Quantum ESPRESSO was used to compute the band gaps of 6 crystals that contain lanthanum with LDA. The table collects the results. Before these calculations, the structures had been relaxed with PBE+D3(BJ). No calculation went into the mean atomic mass. The formula determines it.

```
crystal           mean atomic mass (u)  band gap (eV)
La2GeI2 (C2/m)                  120.85          0.266
LaYGeI2 (R3m)                   110.85          0.188
LaBr2 (P6_3/mmc)                 99.57          0.000
LaSbI2N2 (Pmm2)                  90.41          0.000
LaSbBr2N2 (Pmm2)                 74.75          0.000
LaNbN2Cl2 (R3m)                  55.12          1.645
```

In this set, the band gap does not track the mean atomic mass. The two seem unrelated.